## Calculated volume per atom, density of states near the Fermi level and density of crystals that contain niobium

Using VASP at the revTPSS level, we obtained the volume per atom, density of states near the Fermi level and density of 9 crystals that contain niobium, as listed below.

| crystal | structure | volume per atom (Å³) | DOS within 0.2 eV of the Fermi level (states/eV per atom) | density (g/cm³) |
|---|---|---|---|---|
| TiNbAl5Mo | P4/mmm | 15.686 | 0.55 | 4.918 |
| NbMo2 | I4/mmm | 16.275 | 0.47 | 9.686 |
| NbWMo2 | P2/m | 16.048 | 0.46 | 12.123 |
| NbCo2 | cubic Laves | 12.364 | 1.56 | 9.436 |
| TaNb3W4 | Cmmm | 16.559 | 0.67 | 14.980 |
| NbMo | CsCl type | 16.468 | 0.59 | 9.521 |
| NbAl3 | I4/mmm | 15.678 | 0.35 | 4.603 |
| TiNbCrN3 | P3m1 | 9.683 | 0.35 | 6.711 |
| NbW3 | P2/m | 16.178 | 0.37 | 16.536 |

Across the table, volume per atom and density broadly rise together. One departure from this trend involves TiNbAl5Mo and NbCo2: although the volume per atom of TiNbAl5Mo is larger (15.686 Å³ versus 12.364 Å³), its density, 4.918 g/cm³, is lower than that of NbCo2, 9.436 g/cm³. In terms of atomic quantities, the density equals the mean atomic mass over the volume per atom, and the product of this ratio, in u/Å³, with 1.6605 gives g/cm³. Averaged over the 4 crystals that contain molybdenum, the volume per atom is 16.119 Å³. The remaining ones average 14.092 Å³. For TaNb3W4 and NbMo, the volume per atom is nearly identical (16.559 Å³, 16.468 Å³), while the density differs clearly (14.980 g/cm³, 9.521 g/cm³).